Crystals of two elements: formation energy and minimum direct gap

The formation energy and minimum direct gap tabulated here were calculated for 7 crystals of two elements. The calculations used HSE06 and were run in VASP. The mean atomic mass listed here requires no calculation beyond averaging the atomic masses in the formula.

```
crystal  structure  mean atomic mass (u)  formation energy (eV/atom)  minimum direct gap (eV)
GeTe2     P4_12_12                109.28                        0.01                      1.8
In3Os     P4_2/mnm                133.67                       -0.11                      1.3
ZnP2        Pna2_1                 42.44                       -0.31                      2.6
ZnSe           R3m                 72.18                       -0.87                      2.4
ZnS       wurtzite                 48.72                       -0.94                      3.4
ZnS           P3m1                 48.72                       -0.94                      3.3
CaS2          Immm                 34.73                       -1.38                      2.9
```

Taken as a whole, the table suggests that a smaller minimum direct gap usually accompanies a higher formation energy. An exception is ZnS (wurtzite) compared with CaS2: although the formation energy of ZnS (wurtzite) is higher (-0.94 eV/atom against -1.38 eV/atom), its minimum direct gap is larger (3.4 eV against 2.9 eV).